Computed change in volume per atom and density of states near the Fermi level across scandium-doped crystals that contain silicon

The following values of change in volume per atom and density of states near the Fermi level were calculated for 11 scandium-doped crystals that contain silicon with r2SCAN, using VASP 6.6.1.

```
crystal    crystal structure                      defect  change in volume (%)  DOS within 0.4 eV of the Fermi level (states/eV per atom)
CaSi2                   R-3m  Sc-doped, cell of 24 atoms                −2.565                                                      0.242
CaPtSi3                 I4mm  Sc-doped, cell of 25 atoms                −1.167                                                      0.273
ZrReSi                 P-62m  Sc-doped, cell of 27 atoms                −0.116                                                      0.313
TiTa2WSi4               Pmm2  Sc-doped, cell of 32 atoms                 0.332                                                      0.427
Ta2Si                 I4/mcm  Sc-doped, cell of 24 atoms                 0.744                                                      0.541
Ti7Nb3Si6              P-62m  Sc-doped, cell of 32 atoms                 1.105                                                      0.741
TiSi                    Cmmm  Sc-doped, cell of 32 atoms                 1.233                                                      0.556
Ti3WSi4                 Pmm2  Sc-doped, cell of 32 atoms                 1.286                                                      0.520
Ti3TaSi4                Pmmm  Sc-doped, cell of 32 atoms                 1.431                                                      0.559
WSi2                  I4/mmm  Sc-doped, cell of 27 atoms                 1.818                                                      0.183
NiSi2               fluorite  Sc-doped, cell of 24 atoms                 5.803                                                      0.301
```

No consistent relation between the change in volume per atom and the density of states near the Fermi level is apparent here.